Listed below are 8 point defects in crystals that contain selenium together with their change in volume per atom and distance to the site's neighbours. The values come from r2SCAN+D4 calculations performed in the unnamed code.

| crystal | crystal structure | defect | change in volume (%) | mean distance to neighbours (Å) |
|---|---|---|---|---|
| Zn5CdTe3Se3 | P3m1 | Bi-doped, cell of 36 atoms | 1.31 | 2.6434 |
| Ga2TeSe | P3m1 | 8.33% As | -0.86 | 2.4408 |
| Bi2SeO2 | I4/mmm | 10% In | -1.18 | 2.2601 |
| CdSe | rock salt | Mg-doped, cell of 54 atoms | -0.34 | 2.7809 |
| SiSe2 | Ibam | Bi-doped, cell of 48 atoms | 2.57 | 2.8146 |
| MgSe | wurtzite | Na-doped, cell of 36 atoms | 1.35 | 2.7845 |
| In2SeS2 | I4_1md | Po-doped, cell of 40 atoms | 2.13 | 2.8777 |
| In4TeSeS2 | P3m1 | Bi-doped, −1.5% biaxial strain in the (0001) plane, cell of 32 atoms | 0.69 | 2.8875 |

The largest change in volume per atom in the table belongs to Bi-doped SiSe2 (2.57 %), and the smallest to Bi2SeO2 with 10% In (-1.18 %). The distances to the site's neighbours and changes in volume per atom broadly follow each other: where the distance to the site's neighbours is larger, the change in volume per atom is mostly larger too. A case that does not fit is the comparison of Bi-doped In4TeSeS2 (distance to the site's neighbours 2.8875 Å, change in volume per atom 0.69 %) with Bi-doped SiSe2 (distance to the site's neighbours 2.8146 Å, change in volume per atom 2.57 %), where the larger distance to the site's neighbours is accompanied by a smaller change in volume per atom. With distances to the site's neighbours of 2.7809 Å and 2.7845 Å, Mg-doped CdSe and Na-doped MgSe are nearly alike in this respect, but their changes in volume per atom, -0.34 % and 1.35 %, are clearly apart.